Crystals of space group Cmm2 that contain tungsten compared by lattice parameter b, volume per atom and formation energy

The following table gives calculated lattice parameter b, volume per atom and formation energy for 8 crystals of space group Cmm2 that contain tungsten. The calculations used r2SCAN and were carried out in the unnamed code.

```
crystal   b (Å)  volume per atom (Å³)  formation energy (eV/atom)
TaNbW2    4.605                  16.8                       -0.04
TiTaW2    4.567                  16.6                        0.01
TaWMo2    4.539                  16.2                       -0.07
Hf2TaWO8  6.877                  12.1                       -2.96
TaNb2WO8  6.990                  11.6                       -2.58
HfTiW2O8  6.851                  11.4                       -2.69
Nb2VWO8   6.840                  11.2                       -2.62
WSiGe2O8  6.250                   9.5                       -1.99
```

Of the crystals listed, TaNb2WO8 has the largest lattice parameter b (6.990 Å) and TaWMo2 has the smallest lattice parameter b (4.539 Å). Sorting by lattice parameter b and by formation energy gives broadly opposite orders, since crystals with a larger lattice parameter b tend to have a lower formation energy. A counterexample: TaNb2WO8 (lattice parameter b 6.990 Å, formation energy -2.58 eV/atom) and HfTiW2O8 (lattice parameter b 6.851 Å, formation energy -2.69 eV/atom). The lattice parameter b of TaNb2WO8 is larger, yet its formation energy is higher. Averaged over the 5 crystals that contain oxygen, the lattice parameter b is 6.762 Å, compared with 4.570 Å for the remaining crystals.